We calculated the band gap and volume per atom of 18 crystals that contain nitrogen with r2SCAN as implemented in VASP 6.6.1, and the values are collected in the table. Unlike the other columns, the mean atomic mass was derived from the chemical formula rather than from the calculations.

```
crystal,structure,band gap (eV),mean atomic mass (u),volume per atom (Å³)
Al2InN3,Imm2,2.21,35.13,11.9
ScAl7N8,Cm,4.69,21.62,10.9
W2N3,Cm,0.00,81.94,10.9
GdN,P4mm,0.00,85.63,13.8
YN,zinc blende,2.52,51.46,18.3
In2PN,P3m1,0.00,68.66,20.4
YAl3N4,Imm2,2.44,28.23,11.6
In2AsN,P-4m2,0.00,79.64,21.3
LaB3N4,Pm,0.00,28.42,9.7
Al4SbN3,Pm,0.00,33.96,15.3
Y3AlN4,Pm,2.22,43.72,15.7
Ta3N5,Cmcm,1.59,76.61,12.8
Al3InN4,Pmm2,2.47,31.47,11.5
Si3N4,P6_3/m,4.99,20.04,10.4
Si3N4,P31c,5.34,20.04,10.4
LaYN2,P3m1,2.19,63.96,19.7
AlN,R3m,2.99,20.49,10.4
BN,Amm2,4.83,12.41,9.0
```

In most cases, a larger band gap was accompanied by a lower mean atomic mass. For YN and LaB3N4, the relation was reversed: YN had the larger band gap (2.52 eV, compared with 0.00 eV), yet its mean atomic mass (51.46 u) was higher than that of LaB3N4 (28.42 u).